This table collects calculated volume per atom and band gap for 8 crystals that contain iodine, obtained with PW91 in SIESTA. Mean atomic masses are taken from the formulas, while all other values are calculated.

| crystal | volume per atom (Å³) | band gap (eV) | mean atomic mass (u) |
|---|---|---|---|
| LiIO3 (P6_3) | 13.42 | 2.52 | 36.4 |
| Ta2I (C2/m) | 21.86 | 0.00 | 162.9 |
| Hg2AsI (R3m) | 33.47 | 0.00 | 150.8 |
| LaI3 (P6_3/m) | 39.59 | 2.25 | 129.9 |
| CaI2 (Pnnm) | 42.03 | 3.42 | 98.0 |
| Cs2HgPdI6 (I4/mmm) | 43.60 | 0.59 | 133.4 |
| SrI2 (fluorite) | 43.63 | 3.43 | 113.8 |
| KCaI3 (P4/mbm) | 44.71 | 3.77 | 92.0 |

The largest volume per atom in the table belongs to KCaI3 (44.71 Å³), the smallest to LiIO3 (13.42 Å³). The band gap generally follows the volume per atom: a larger volume per atom mostly comes with a larger band gap. The tendency does not hold for Hg2AsI and LiIO3. With 33.47 Å³ against 13.42 Å³, Hg2AsI leads in volume per atom, while its band gap of 0.00 eV is smaller than the 2.52 eV of LiIO3. Cs2HgPdI6 and SrI2 have nearly the same volume per atom, 43.60 Å³ and 43.63 Å³, but clearly different band gap: 0.59 eV against 3.43 eV.